# Effective electron mass and band gap of crystals that contain aluminium

Calculations with SCAN, run in VASP, supplied the effective electron mass and band gap of the 8 crystals that contain aluminium collected in the table below. The structures themselves were not optimized in this step but had already been relaxed with r2SCAN. One column stands apart: the mean atomic mass is read off the formula, not obtained from the calculations.

```
crystal              electron mass (mₑ)  band gap (eV)  mean atomic mass (u)
AlGa5In2As8 (Cm)                  0.029           0.30                  75.3
Sc4AlN5 (R-3m)                    0.294           0.53                  27.7
AlB5O (C2/m)                      0.371           0.89                  13.9
ScAl3N4 (Cm)                      0.323           4.33                  22.7
AlInB2P4 (Amm2)                   0.519           0.72                  35.9
MgZrAl2O6 (R32)                   0.740           4.36                  26.5
LaTiAlPbO6 (P4/nmm)               0.650           2.00                  51.7
AlIn3Cu4O8 (P2/m)                 0.513           0.85                  47.1
```

In most cases, the crystals with the larger band gap are also the ones with the larger effective electron mass. The comparison between ScAl3N4 and AlInB2P4 breaks the pattern. The band gap is 4.33 eV for ScAl3N4 and 0.72 eV for AlInB2P4, but the effective electron mass of ScAl3N4, 0.323 mₑ, is smaller than the 0.519 mₑ found for AlInB2P4. These calculations say nothing about whether each crystal can be made in practice, and a few of them have so far existed only on paper.